### Crystals of 5 elements: elastic constant C44 and volume per atom

Using UPET at the PET-OMat-S level, we obtained the elastic constant C44 and volume per atom of 9 crystals of 5 elements, as listed below.

```
crystal,structure,C44 (GPa),volume per atom (Å³)
NaLi2ZrCuSe4,P-42m,6.1,26.7
MgCd4Hg3Se4S4,P3m1,13.9,27.9
SrFeSnAsO6,R3,37.2,13.5
TaNbW2CN3,P4mm,38.8,10.7
Hf2TaNbCN3,P4mm,106.3,11.5
ScCrFeCoO6,R3,106.8,10.3
AlGaCo2Cu2Ru2,P4mm,123.1,12.5
Ta2Nb2CrWN6,P-6,133.7,11.1
Ta2WMo3C3N3,P31m,162.1,10.4
```

Crystals with a larger volume per atom tend to have a lower elastic constant C44. For AlGaCo2Cu2Ru2 and TaNbW2CN3, the trend does not hold: the volume per atom is 12.5 Å³ for AlGaCo2Cu2Ru2 and 10.7 Å³ for TaNbW2CN3, whereas the elastic constant C44 is 123.1 GPa and 38.8 GPa, respectively, so the elastic constant C44 of AlGaCo2Cu2Ru2 is higher. The 4 crystals that contain nitrogen have a mean elastic constant C44 of 110.2 GPa, compared with 57.4 GPa for the rest.